The table lists the density of states near the Fermi level and bulk modulus of 15 crystals of space group I4mm, calculated with PBEsol in the unnamed code. Some of these crystals exist only on paper, and calculations like these cannot tell which ones can be made.

```
crystal    DOS within 0.2 eV of the Fermi level (states/eV per atom)  bulk modulus (GPa)
SrMg2AlIn                                                       0.55                  40
In4Bi3Sb                                                        0.26                  41
Ga4Bi3Sb                                                        0.28                  45
InSnBi                                                          0.54                  49
BaGa3Cu                                                         0.42                  61
MgGa3Pt                                                         0.33                  86
ZrTi3Ge2                                                        0.93                 135
TaCrN2                                                          0.62                 154
HfWSi                                                           0.46                 189
VWGe                                                            0.91                 223
ZrTi2N2O                                                        0.52                 255
HfTi2C2N                                                        0.26                 264
HfTi2CN2                                                        0.31                 274
Ti2NbCN2                                                        0.31                 298
TaNbMoC3                                                        0.39                 337
```

The highest bulk modulus in the table belongs to TaNbMoC3 (337 GPa), the lowest to SrMg2AlIn (40 GPa). No clear link between bulk modulus and density of states near the Fermi level appears in these data. Taken as a group, the 4 crystals that contain carbon have a mean bulk modulus of 293 GPa, while the others have one of 116 GPa.